The table below lists the Young's modulus and Drude plasma energy of 11 crystals that contain titanium, all calculated with PBEsol in the unnamed code.

```
crystal   structure  Young's modulus (GPa)  Drude plasma energy (eV)
TiNbSi4        Amm2                 250.55                      3.91
TiRu2Ge      P4/mmm                 255.18                      3.48
HfTi3N2        Amm2                 299.97                      3.78
TiNb3        P4/mmm                  45.47                      7.18
TiTaNbN3       I4mm                 440.87                      9.23
TiCu2        P6/mmm                 171.39                      5.14
ZrTiNbN3       Imm2                 409.48                      7.34
TiMo2CN2      P-6m2                 581.56                      2.83
TiAlCu         Imma                 208.91                      3.54
Ti2VCN2      I4/mmm                 498.06                      5.76
HfTiPC         P3m1                 168.71                      3.67
```

No evident connection between the Drude plasma energy and the Young's modulus emerges from these data.